### Calculated density of states near the Fermi level and mean nearest-neighbour distance of crystals of space group P4/mmm

For 13 crystals of space group P4/mmm I computed the density of states near the Fermi level and mean nearest-neighbour distance with r2SCAN+SOC in the unnamed plane-wave code. The table gives the results.

```
crystal    DOS within 0.2 eV of the Fermi level (states/eV per atom)  mean nearest-neighbour distance (Å)
Al2CuIr                                                          0.3                                2.568
BaNaZr2O6                                                        0.6                                2.259
VMo7                                                             0.5                                2.707
Mg2TaPt3                                                         0.4                                2.763
CdPtTeSe                                                         0.3                                2.791
Ti3Ru2W                                                          0.6                                2.674
NaBi                                                             0.3                                3.421
Ga2CuIr                                                          0.3                                2.589
BaNaTa2O6                                                        0.2                                2.177
TiTaVAl5                                                         0.4                                2.735
In2CuIr                                                          0.5                                2.799
TiTa2Ru3                                                         0.9                                2.694
W5Mo3                                                            0.4                                2.737
```

The largest mean nearest-neighbour distance I found is that of NaBi (3.421 Å). The smallest mean nearest-neighbour distance is that of BaNaTa2O6 (2.177 Å). Knowing the mean nearest-neighbour distance of a crystal here says little about its density of states near the Fermi level. TiTaVAl5 and TiTa2Ru3 have nearly the same mean nearest-neighbour distance (2.735 Å and 2.694 Å) but clearly different densities of states near the Fermi level (0.4 states/eV per atom and 0.9 states/eV per atom). The series Al2CuIr 2.568 Å, Ga2CuIr 2.589 Å, In2CuIr 2.799 Å changes a single element down its group, and the mean nearest-neighbour distance rises step by step.